**Maximum gap near the Fermi level and maximum atomic spin moment of point defects in crystals that contain nitrogen**

Below are the maximum gap near the Fermi level and maximum atomic spin moment of 8 point defects in crystals that contain nitrogen. Each value comes from an r2SCAN+D4 calculation carried out in VASP. Before these calculations, the structures were relaxed with r2SCAN, which is not the method used for the values themselves.

| crystal | crystal structure | defect | max. gap near the Fermi level (eV) | max. spin moment of an atom (μB) |
|---|---|---|---|---|
| Al2GaIn3N6 | Cm | N interstitial, cell of 25 atoms | 0.7 | 0.4 |
| Al3Ga2In3N8 | Pm | 6.25% C | 0.7 | 0.3 |
| Al2InN3 | P3m1 | Cd-doped, cell of 36 atoms | 0.9 | 0.4 |
| Al3B5N8 | Cm | B vacancy (site 4 of 5), cell of 31 atoms | 1.4 | 0.5 |
| BN | wurtzite | Se-doped, cell of 48 atoms | 1.7 | 0.3 |
| BaSi6N8 | Imm2 | 6.25% C | 2.5 | 0.3 |
| SiN2 | Pa-3 | Sb-doped, cell of 24 atoms | 3.0 | 0.2 |
| LiSi2N3 | Cmc2_1 | H interstitial, cell of 37 atoms | 3.3 | 0.1 |

The maximum atomic spin moment and the maximum gap near the Fermi level largely run against each other: a larger maximum atomic spin moment usually comes with a smaller maximum gap near the Fermi level. The B vacancy in Al3B5N8 and Al3Ga2In3N8 with 6.25% C provide a counterexample. The maximum atomic spin moment of the B vacancy in Al3B5N8 is larger (0.5 μB against 0.3 μB), but the maximum gap near the Fermi level of the B vacancy in Al3B5N8 is larger (1.4 eV against 0.7 eV).

Among these crystals, the H interstitial in LiSi2N3 has the smallest maximum atomic spin moment, 0.1 μB, and the B vacancy in Al3B5N8 the largest, 0.5 μB. If we separate the 3 crystals that contain silicon from the rest, their mean maximum atomic spin moment is 0.2 μB, compared with 0.4 μB for the rest.